## Computed elastic constant C12 and maximum zone-centre phonon frequency without LO shift for a set of crystals that contain chromium

For 6 crystals that contain chromium, the elastic constant C12 and maximum zone-centre phonon frequency without LO shift listed here were calculated with PBEsol, using Quantum ESPRESSO 7.5. The mean atomic mass in the table is not a result of the calculations but follows from the formula.

| crystal | C12 (GPa) | max. phonon at Γ, no LO shift (cm⁻¹) | mean atomic mass (u) |
|---|---|---|---|
| CaCrO4 (I4_1/amd) | 23 | 938 | 26.01 |
| CrSi2 (P6_222) | 74 | 483 | 36.06 |
| CaCrS4 (I4_1/amd) | 9 | 539 | 36.72 |
| Cr3Si (Pm-3n) | 142 | 427 | 46.02 |
| Cr3GaO (Pm-3m) | 114 | 496 | 48.34 |
| VCr (CsCl type) | 156 | 324 | 51.47 |

Of the crystals listed, VCr has the highest elastic constant C12, 156 GPa, and CaCrS4 the lowest, 9 GPa. Where the maximum zone-centre phonon frequency without LO shift is higher, the elastic constant C12 is usually lower. An exception appears with CaCrO4 and CaCrS4. Although CaCrO4 has the higher maximum zone-centre phonon frequency without LO shift (938 cm⁻¹ against 539 cm⁻¹), its elastic constant C12 of 23 GPa is higher than the 9 GPa of CaCrS4.